We take 9 crystals that contain chromium and compare their formation energy and maximum atomic spin moment, calculated with PBEsol using VASP 6.6.1. The mean atomic mass is not a calculated result. It follows directly from the formula.

```json
[
  {"crystal": "Cs3Ti2CrF12", "structure": "Amm2", "formation energy (eV/atom)": -3.076, "max. spin moment of an atom (μB)": 3.10, "mean atomic mass (u)": 43},
  {"crystal": "Cr2Pt2SnSb", "structure": "R3m", "formation energy (eV/atom)": -0.082, "max. spin moment of an atom (μB)": 2.97, "mean atomic mass (u)": 122},
  {"crystal": "Ca3CrReSe7", "structure": "I4mm", "formation energy (eV/atom)": -0.795, "max. spin moment of an atom (μB)": 2.92, "mean atomic mass (u)": 76},
  {"crystal": "CrFe2Co2Ni7", "structure": "P-4m2", "formation energy (eV/atom)": -0.026, "max. spin moment of an atom (μB)": 2.84, "mean atomic mass (u)": 58},
  {"crystal": "CrInO3", "structure": "Pnma", "formation energy (eV/atom)": -1.797, "max. spin moment of an atom (μB)": 2.78, "mean atomic mass (u)": 43},
  {"crystal": "KYCrO3", "structure": "Imm2", "formation energy (eV/atom)": -2.194, "max. spin moment of an atom (μB)": 2.72, "mean atomic mass (u)": 38},
  {"crystal": "ZrTi5CrN7", "structure": "I4mm", "formation energy (eV/atom)": -1.715, "max. spin moment of an atom (μB)": 2.19, "mean atomic mass (u)": 34},
  {"crystal": "CrSi2", "structure": "fluorite", "formation energy (eV/atom)": 0.140, "max. spin moment of an atom (μB)": 2.19, "mean atomic mass (u)": 36},
  {"crystal": "VCrO4", "structure": "Pmn2_1", "formation energy (eV/atom)": -2.179, "max. spin moment of an atom (μB)": 2.18, "mean atomic mass (u)": 28}
]
```

On the whole, the crystals with a higher mean atomic mass are also the ones with a larger maximum atomic spin moment. Compare Ca3CrReSe7 and Cs3Ti2CrF12. The mean atomic mass of Ca3CrReSe7 is higher (76 u against 43 u), but its maximum atomic spin moment is smaller (2.92 μB against 3.10 μB).